Ionisation energy, band gap and electron affinity for a set of films that contain tellurium

Here are calculated values for 7 films that contain tellurium, covering ionisation energy, band gap and electron affinity, obtained with LAK using VASP. These calculations start from structures that had already been relaxed with r2SCAN.

| crystal | crystal structure | film | ionisation energy (eV) | band gap (eV) | electron affinity (eV) |
|---|---|---|---|---|---|
| Rb2TeCl6(111) | Fm-3m | 18.3 Å | 6.286 | 2.93 | 3.36 |
| ZnHgTeSe(11-20) | P3m1 | 4.3 Å | 5.802 | 2.25 | 3.55 |
| ZnTe(110) | zinc blende | 17.1 Å | 5.353 | 2.21 | 3.15 |
| Cd3Te2Se(010) | Imm2 | 20.2 Å | 5.584 | 1.48 | 4.10 |
| Hg5TeSe4(100) | I-4m2 | 8.8 Å | 5.326 | 0.77 | 4.55 |
| Pb3TeSe2(001) | Immm | 19.8 Å | 4.582 | 0.73 | 3.85 |
| Sn4PbTe4Se(100) | I4/mmm | 8.8 Å | 4.429 | 0.63 | 3.80 |

The band gap is largest for Rb2TeCl6(111), at 2.93 eV, and smallest for Sn4PbTe4Se(100), at 0.63 eV. Crystals with a larger band gap tend to have a higher ionisation energy as well, though the trend is not strict. The trend breaks for ZnTe(110) relative to Cd3Te2Se(010), where a larger band gap (2.21 eV rather than 1.48 eV) comes with an ionisation energy that is lower, namely 5.353 eV rather than 5.584 eV.